Films that contain sulfur: minimum direct gap and surface energy

For 14 films that contain sulfur, the minimum direct gap and surface energy given here were calculated with PBEsol, using CP2K.

```
crystal,crystal structure,film,minimum direct gap (eV),surface energy (J/m²)
Pb4TeSe2S(100),C2/m,21.3 Å,0.631,0.51
TiSnS4(110),Imma,10.2 Å,0.722,0.35
Hg3Te2S(11-20),P3m1,6.7 Å,0.771,0.17
PdSeS(010),P2_12_12_1,5.8 Å,0.839,0.45
PbS(001),rock salt,9.0 Å,0.926,0.33
Ge4SnTe2S3(11-20),R3m,8.1 Å,0.949,0.30
Zn5TeSe2S2(010),Imm2,8.0 Å,1.557,0.39
YCuSO(11-20),R3m,5.7 Å,1.584,0.99
GeS2(110),I-42d,9.8 Å,1.920,0.61
ZnHgSeS(11-20),P3m1,4.0 Å,2.182,0.20
LaYS3(11-20),P3m1,4.5 Å,2.197,0.62
ZnS(10-10),wurtzite,6.6 Å,2.347,0.47
Cs2HfS3(010),P2_1/m,7.7 Å,2.718,0.19
LiYS2(11-20),R-3m,3.9 Å,3.046,0.83
```

The minimum direct gap is largest for LiYS2(11-20) and smallest for Pb4TeSe2S(100), with values of 3.046 eV and 0.631 eV. For the crystals listed, the minimum direct gap and the surface energy appear to be unrelated in any clear way. For the 4 crystals in the table that contain tellurium, the mean minimum direct gap comes to 0.977 eV. The remaining crystals have a mean of 1.848 eV. Zn5TeSe2S2(010) and YCuSO(11-20) have nearly the same minimum direct gap, 1.557 eV and 1.584 eV, but clearly different surface energies, 0.39 J/m² and 0.99 J/m².